For 17 crystals that contain indium, we calculated the effective electron mass, band gap and effective hole mass with r2SCAN, using the unnamed code. The results are collected in the table below. We include the mean atomic mass for reference. It is obtained from the formula, not computed.

| crystal | electron mass (mₑ) | mean atomic mass (u) | band gap (eV) | hole mass (mₑ) |
|---|---|---|---|---|
| Sc3Al3GaIn4BN12 (P3) | 0.22 | 38 | 1.69 | 0.76 |
| AlGa2In3P6 (P31m) | 0.16 | 58 | 1.42 | 0.28 |
| AlGaIn4As4P2 (P1) | 0.06 | 76 | 0.84 | 0.14 |
| Y2GaInO6 (P-6m2) | 0.41 | 46 | 2.87 | 1.23 |
| Al2GaIn3N6 (P31m) | 0.15 | 46 | 1.18 | 0.43 |
| Y3In2N5 (R-3m) | 0.52 | 57 | 1.86 | 0.61 |
| InSb2BrO4 (P4/mmm) | 0.26 | 63 | 1.38 | 0.77 |
| In2CdF4 (I4/mmm) | 0.49 | 60 | 2.70 | 2.31 |
| GaIn2AsP2 (Cm) | 0.07 | 73 | 0.85 | 0.14 |
| AlInO3 (R-3c) | 0.31 | 38 | 2.80 | 5.66 |
| Al5InAs6 (P31m) | 0.49 | 58 | 1.92 | 0.29 |
| AlGaIn4N6 (Cm) | 0.10 | 53 | 0.80 | 0.28 |
| In5AsP4 (Imm2) | 0.06 | 77 | 0.79 | 0.15 |
| Sc2Al2InN5 (R3m) | 0.52 | 33 | 1.26 | 0.65 |
| LaSc3InN5 (Imm2) | 0.49 | 46 | 0.51 | 0.56 |
| Al3GaIn2P6 (P3m1) | 0.19 | 47 | 1.55 | 0.35 |
| YSc2Al2InN6 (P1) | 0.51 | 36 | 2.92 | 1.97 |

Looking at the band gap, the largest value belongs to YSc2Al2InN6 (2.92 eV) and the smallest to LaSc3InN5 (0.51 eV). As a rule, though not a strict one, the effective hole mass increases along with the band gap. One departure concerns Al5InAs6 and InSb2BrO4. With 1.92 eV, Al5InAs6 has a larger band gap than InSb2BrO4 with 1.38 eV, but its effective hole mass is smaller: 0.29 mₑ compared with 0.77 mₑ. Another case runs against the tendency as well. Although the band gap of AlGa2In3P6 (1.42 eV) is larger than that of LaSc3InN5 (0.51 eV), the effective hole mass of AlGa2In3P6 is smaller than that of LaSc3InN5, with 0.28 mₑ against 0.56 mₑ.